We calculated the minimum optical phonon frequency and minimum direct gap of 7 crystals of space group Pna2_1 with r2SCAN in the unnamed code and give the results in the table.

\begin{tabular}{lrr}
\hline
crystal & min. optical phonon at Γ (cm⁻¹) & minimum direct gap (eV) \\
\hline
NbSbO4 & 44.7 & 3.1 \\
NaInS2 & 51.1 & 2.6 \\
LiInS2 & 56.5 & 2.8 \\
CdP2 & 57.3 & 1.9 \\
TiZnO3 & 90.4 & 3.2 \\
ScAlN2 & 164.0 & 3.5 \\
MgSiN2 & 223.0 & 5.2 \\
\hline
\end{tabular}

As a tendency, the crystals with the higher minimum optical phonon frequencies are also those with the larger minimum direct gaps, with some exceptions. Compare CdP2 and NbSbO4: the minimum optical phonon frequency is 57.3 cm⁻¹ for CdP2 and 44.7 cm⁻¹ for NbSbO4, while the minimum direct gap is 1.9 eV and 3.1 eV. So here the higher minimum optical phonon frequency goes with the smaller minimum direct gap. The minimum direct gap ranges from 1.9 eV for CdP2 up to 5.2 eV for MgSiN2.